GPAW calculations with PBE gave the band gap and effective electron mass of the 15 crystals of space group R3 in the table. The mean atomic mass is given by the formula rather than calculated.

| crystal | band gap (eV) | electron mass (mₑ) | mean atomic mass (u) |
|---|---|---|---|
| Ca2MgZn3O6 | 1.731 | 0.3 | 33 |
| NaTeH6O6F | 3.594 | 0.7 | 18 |
| Sc2AlGaO6 | 4.455 | 0.6 | 28 |
| Li2SnTeO6 | 1.601 | 0.5 | 36 |
| YSc3In4O12 | 2.711 | 0.4 | 44 |
| Sc3AlO6 | 4.364 | 2.5 | 26 |
| ScAl3O6 | 5.091 | 2.6 | 22 |
| MgCdSiGeO6 | 2.822 | 0.3 | 33 |
| AlB6Sb7 | 0.756 | 0.3 | 67 |
| Mg2ZrGeO6 | 3.841 | 0.5 | 31 |
| Mg2Zn2GeSn3O12 | 1.975 | 0.2 | 40 |
| AlNi2SbO6 | 0.868 | 0.4 | 36 |
| LaSc2AlO6 | 4.212 | 1.3 | 35 |
| Li2NbBiO6 | 1.454 | 0.6 | 41 |
| LaScAlBiO6 | 2.430 | 1.2 | 52 |

The largest band gap belongs to ScAl3O6, at 5.091 eV, and the smallest band gap to AlB6Sb7, at 0.756 eV. A higher mean atomic mass generally goes with a smaller band gap here, though not in every case. Not every pair fits. Although the mean atomic mass of LaScAlBiO6 is higher than that of AlNi2SbO6 (52 u, 36 u), its band gap, 2.430 eV, is larger than the 0.868 eV of AlNi2SbO6. Crystals that contain scandium (6 in the table) average 3.877 eV in band gap, while the others average 2.071 eV. Expect PBE band gaps to be smaller than measured band gaps, as is usual for this method.